## Mean nearest-neighbour distance and band gap of crystals that contain lithium

For this exercise we computed the mean nearest-neighbour distance and band gap of 12 crystals that contain lithium with mBEEF, using VASP, and collected the results in the following table. The mean atomic mass in the table is not a result of the calculations, since it follows directly from the chemical formula.

| crystal | mean atomic mass (u) | mean nearest-neighbour distance (Å) | band gap (eV) |
|---|---|---|---|
| Na5Li3 (Im-3m) | 16.97 | 3.3754 | 0.00 |
| NaLi2Sb (Heusler) | 39.66 | 2.9026 | 1.20 |
| NaLi2As (Heusler) | 27.95 | 2.7466 | 1.79 |
| NaLi2P (Heusler) | 16.96 | 2.6655 | 2.18 |
| LiGaS2 (I-42d) | 35.20 | 2.3140 | 3.87 |
| Li2Al2SeS3 (C2) | 30.37 | 2.3118 | 4.28 |
| LiAlS2 (P6_3/mmc) | 24.51 | 2.2716 | 2.70 |
| NaLiIr2O6 (R3) | 51.04 | 1.9559 | 0.00 |
| Li4SnO4 (Cmcm) | 23.39 | 1.9387 | 3.36 |
| LiTaO3 (R3c) | 47.18 | 1.9160 | 4.40 |
| LiNbO3 (R3c) | 29.57 | 1.8922 | 4.19 |
| Li3PO4 (Pmn2_1) | 14.47 | 1.6812 | 7.31 |

As for the mean nearest-neighbour distance, the two ends of the range are marked by Na5Li3 with 3.3754 Å and by Li3PO4 with 1.6812 Å. Crystals with a larger mean nearest-neighbour distance tend to have a smaller band gap. Not every pair follows the trend. Compare NaLi2P and NaLiIr2O6: the mean nearest-neighbour distance is 2.6655 Å for NaLi2P and 1.9559 Å for NaLiIr2O6, while the band gap is 2.18 eV and 0.00 eV, so here the band gap is larger for the crystal whose mean nearest-neighbour distance is larger. Compare NaLiIr2O6 and Li4SnO4: their mean nearest-neighbour distance is almost the same (1.9559 Å and 1.9387 Å), but their band gap clearly differs, 0.00 eV against 3.36 eV. In NaLi2P 2.6655 Å, NaLi2As 2.7466 Å, NaLi2Sb 2.9026 Å, where only one element changes down a group of the periodic table, each step brings a higher mean nearest-neighbour distance.